## Calculated work function and mean nearest-neighbour distance, single layers

This entry records the work function and mean nearest-neighbour distance of 14 single layers. The values came from PBEsol calculations run in Quantum ESPRESSO 7.5.

| crystal | work function (eV) | mean nearest-neighbour distance (Å) |
|---|---|---|
| Ta3Te2S4 | 4.7 | 2.52 |
| CoRuCl6 | 6.0 | 2.24 |
| ZrTaTe2S2 | 4.7 | 2.59 |
| V2GeO2 | 5.4 | 1.91 |
| Nb2GeO2 | 5.3 | 2.06 |
| VSeS | 5.7 | 2.38 |
| TaMoSe2S2 | 5.6 | 2.45 |
| W3MoTe8 | 4.5 | 2.74 |
| Ta2GeO2 | 5.2 | 2.06 |
| TaRhSe4 | 5.0 | 2.49 |
| TaNbSe2S2 | 5.0 | 2.50 |
| CuSnO2 | 5.3 | 2.00 |
| WMoTe2S2 | 4.9 | 2.52 |
| MnFeP2O6 | 6.0 | 1.68 |

Mean work function: 4.7 eV for the 4 crystals that contain tellurium, 5.5 eV for the others. Crystals with a larger mean nearest-neighbour distance mostly had a smaller work function. One case ran the other way: CoRuCl6, with the larger mean nearest-neighbour distance (2.24 Å against 1.91 Å for V2GeO2), had a work function of 6.0 eV, larger than the 5.4 eV of V2GeO2.